# Crystals of space group P6_3/mmc and their calculated bulk modulus, shear modulus and elastic constant C13

What you see in the table are the bulk modulus, shear modulus and elastic constant C13 of 13 crystals of space group P6_3/mmc, calculated with LDA using VASP 6.6.1. We didn't compute the mean atomic mass. It is set by the formula of each crystal.

```
crystal  bulk modulus (GPa)  shear modulus (GPa)  mean atomic mass (u)  C13 (GPa)
WS2                      63                48.25                    83      11.01
MoS2                     62                45.52                    53      11.92
MoSe2                    54                40.55                    85      13.75
Na2MgZn                  23                 7.56                    34      15.64
Na2MgHg                  26                 7.22                    68      16.24
SrAgAs                   63                38.20                    90      31.15
ScInSe3                  66                15.30                    79      32.24
CaAgAs                   68                36.21                    74      32.76
BaAgAs                   58                34.91                   107      33.96
LiTaO2                  184               121.99                    55      54.51
AlCuO2                  197                87.61                    31     105.10
CuScO2                  162                47.57                    35     121.89
InCuO2                  147                38.67                    53     121.91
```

If you sort by bulk modulus, the elastic constant C13 tends to climb along with it. It is a tendency, not a strict rule. One pair that breaks the pattern is WS2 and Na2MgHg. The bulk modulus of WS2 is 63 GPa and that of Na2MgHg is 26 GPa, yet the elastic constant C13 of WS2, 11.01 GPa, is lower than the 16.24 GPa of Na2MgHg. Here is a series that isn't monotonic: CaAgAs 32.76 GPa, SrAgAs 31.15 GPa, BaAgAs 33.96 GPa. One element moves down its group, and the elastic constant C13 changes direction along the way.